Using the unnamed code, the minimum optical phonon frequency, formation energy, band gap and density of 20 crystals that contain bromine were calculated with PBEsol. The results are set out in the table below.

```
crystal      structure  min. optical phonon at Γ (cm⁻¹)  formation energy (eV/atom)  band gap (eV)  density (g/cm³)
Ti2BrN           P-6m2                            164.8                     −1.0085          0.000             5.99
Ni2SbBr          P-4m2                             76.8                      0.0731          0.000             6.68
Li5BrCl4        I4/mmm                             64.1                     −1.8367          5.692             2.50
YBiSbBrO4       I4/mmm                             63.4                     −2.0940          0.863             7.15
InSb2BrO4       P4/mmm                             56.7                     −1.3759          0.816             6.72
K4BrCl3           R-3m                             51.0                     −1.9613          4.546             2.25
Mg2BrCl3         P-6m2                             45.1                     −1.6403          2.850             2.45
RbSn2AsBr2       P-6m2                             43.4                     −0.7685          0.000             4.96
Na5BrCl4        I4/mmm                             42.5                     −1.8108          4.635             2.45
RbSr2AsBr2       P-6m2                             40.1                     −1.6207          0.510             4.00
Cs2TiBr3Cl3        R3m                             39.0                     −1.8131          1.639             3.85
La5Pb3Br      P6_3/mcm                             35.1                     −0.9162          0.000             8.32
PdPtBr4             Pc                             32.3                     −0.4102          1.013             6.40
Cs5RbBr6         P-3m1                             20.9                     −1.8960          4.300             3.75
MgSnPbBr6         P312                             16.7                     −1.1303          1.726             4.92
Cs2PtBr3F3        Fmm2                            −35.6                     −1.6543          1.563             4.92
Au5BrCl4        I4/mmm                            −44.7                      0.1803          0.000             9.03
Cu5BrCl4        I4/mmm                            −53.0                     −0.2371          0.288             5.51
Ag2SeBr6         Fm-3m                            −91.1                     −0.0778          0.734             5.32
SrHgBr3            R3c                           −103.3                     −1.4070          0.000             5.11
```

Crystals with a larger band gap mostly have a lower density. The tendency has exceptions. One is YBiSbBrO4, which has a larger band gap than RbSn2AsBr2 (0.863 eV against 0.000 eV) but a density of 7.15 g/cm³, higher than the 4.96 g/cm³ of RbSn2AsBr2. The mean band gap is 2.807 eV for the 7 crystals that contain chlorine and 0.887 eV for the rest of the table. Readers should take any negative value among these phonon frequencies to be an imaginary frequency. Its presence means that this form of the structure is not stable. These calculations cannot tell us whether every crystal listed can be made in practice, and several exist only on paper.